## Calculated defect formation energy, maximum shift of a host atom and outward shift of the neighbours of antimony vacancies

All values of defect formation energy, maximum shift of a host atom and outward shift of the neighbours in the table refer to 7 antimony vacancies and were computed with MACE 0.3.16 at the MACE-MPA-0 level.

| crystal | crystal structure | defect | defect formation energy (eV) | max. shift of a host atom (Å) | mean outward shift of neighbours (Å) |
|---|---|---|---|---|---|
| Pa3Sb4 | I-43d | Sb vacancy, cell of 27 atoms | 2.670 | 0.31 | 0.022 |
| Sb | R-3m | Sb vacancy, cell of 31 atoms | 1.107 | 0.15 | 0.130 |
| La2BiSb | R-3m | Sb vacancy, cell of 27 atoms | 2.853 | 0.15 | 0.153 |
| Al3SbAsP | P3m1 | Sb vacancy, cell of 23 atoms | 2.159 | 0.58 | −0.405 |
| CaMn2Sb2 | P-3m1 | Sb vacancy, −2.4% biaxial strain in the (0001) plane, cell of 29 atoms | 2.054 | 0.76 | −0.529 |
| Al2SbAs | R3m | Sb vacancy, cell of 27 atoms | 2.425 | 0.66 | −0.411 |
| Ga4SbAsP2 | I-4 | Sb vacancy, cell of 31 atoms | 2.494 | 0.77 | −0.306 |

Of all entries, the Sb vacancy in La2BiSb shows the largest outward shift of the neighbours, 0.153 Å, and the Sb vacancy in CaMn2Sb2 the smallest, −0.529 Å. A smaller maximum shift of a host atom is mostly found in crystals whose outward shift of the neighbours is larger. For the Sb vacancy in Ga4SbAsP2 and the Sb vacancy in Al2SbAs the tendency does not hold. With −0.306 Å, the outward shift of the neighbours of the Sb vacancy in Ga4SbAsP2 is larger than the −0.411 Å of the Sb vacancy in Al2SbAs, yet its maximum shift of a host atom, 0.77 Å, is larger than 0.66 Å. Averaged over the 3 crystals that contain arsenic, the outward shift of the neighbours is −0.374 Å, compared with −0.056 Å for the others. The defects are neutral. Their energies refer to the exchange of atoms with the pure elements.